## Calculated lattice parameter c, transverse speed of sound, longitudinal speed of sound and Poisson's ratio for crystals with the wurtzite structure

The lattice parameter c, transverse speed of sound, longitudinal speed of sound and Poisson's ratio of 11 crystals with the wurtzite structure follow. They were calculated with UPET 0.3.1, using PET-MAD-S 1.6.

| crystal | c (Å) | transverse speed of sound (km/s) | longitudinal speed of sound (km/s) | Poisson's ratio |
|---|---|---|---|---|
| CdTe | 7.5937 | 1.53 | 3.1 | 0.3433 |
| ZnTe | 7.0946 | 2.07 | 3.7 | 0.2811 |
| InAs | 7.0862 | 2.20 | 4.1 | 0.2944 |
| GaSb | 7.1410 | 2.40 | 4.1 | 0.2352 |
| InP | 6.8522 | 2.51 | 4.7 | 0.3019 |
| WC | 5.9486 | 1.69 | 4.9 | 0.4320 |
| CuO | 5.3048 | 1.53 | 5.5 | 0.4577 |
| AlAs | 6.5979 | 3.28 | 5.8 | 0.2590 |
| GaP | 6.3414 | 3.49 | 6.0 | 0.2385 |
| BP | 5.2980 | 7.31 | 11.3 | 0.1422 |
| SiC | 5.0530 | 7.31 | 11.6 | 0.1741 |

The lattice parameter c is largest for CdTe, 7.5937 Å, and smallest for SiC, 5.0530 Å. The lattice parameter c and the longitudinal speed of sound tend to move in opposite directions. A larger lattice parameter c usually comes with a lower longitudinal speed of sound.

Compare AlAs and WC. The lattice parameter c of AlAs is larger: 6.5979 Å against 5.9486 Å. But its longitudinal speed of sound is higher: 5.8 km/s against 4.9 km/s. GaP is also an exception. Its lattice parameter c is larger than that of CuO, 6.3414 Å against 5.3048 Å. Yet its longitudinal speed of sound is higher: 6.0 km/s against 5.5 km/s. Compare CuO and BP. Lattice parameter c: 5.3048 Å and 5.2980 Å. Longitudinal speed of sound: 5.5 km/s and 11.3 km/s. Similar lattice parameter c, different longitudinal speed of sound.